Elastic constant C11, longitudinal speed of sound and elastic constant C12 of crystals that contain zinc

The table holds calculated elastic constant C11, longitudinal speed of sound and elastic constant C12 of 8 crystals that contain zinc. Method: r2SCAN+D3(BJ). Program: unnamed code.

| crystal | structure | C11 (GPa) | longitudinal speed of sound (km/s) | C12 (GPa) |
|---|---|---|---|---|
| ZnSiN2 | P-6m2 | 303.8 | 7.9 | 224 |
| Sc3ZnGaCdO8 | R3m | 274.4 | 7.0 | 130 |
| Sc2ZnO4 | spinel | 250.6 | 7.9 | 127 |
| ZnGaIn3CdO8 | R3m | 247.8 | 5.9 | 129 |
| Zn3TeS2 | I-4m2 | 122.2 | 4.8 | 32 |
| ZnHgSeS | R3m | 86.8 | 3.7 | 44 |
| Zn2Hg2TeSe2S | R3m | 82.5 | 3.5 | 42 |
| ZnHgTeSe | R3m | 81.3 | 3.3 | 39 |

3 crystals contain selenium. Their mean longitudinal speed of sound is 3.5 km/s. For the others it is 6.7 km/s. Crystals with a higher longitudinal speed of sound mostly have a higher elastic constant C11 as well. Compare Sc2ZnO4 and Sc3ZnGaCdO8. For Sc2ZnO4, the longitudinal speed of sound is 7.9 km/s, for Sc3ZnGaCdO8 it is 7.0 km/s. So the longitudinal speed of sound of Sc2ZnO4 is higher. But the elastic constant C11 of Sc2ZnO4, 250.6 GPa, is lower than that of Sc3ZnGaCdO8, 274.4 GPa.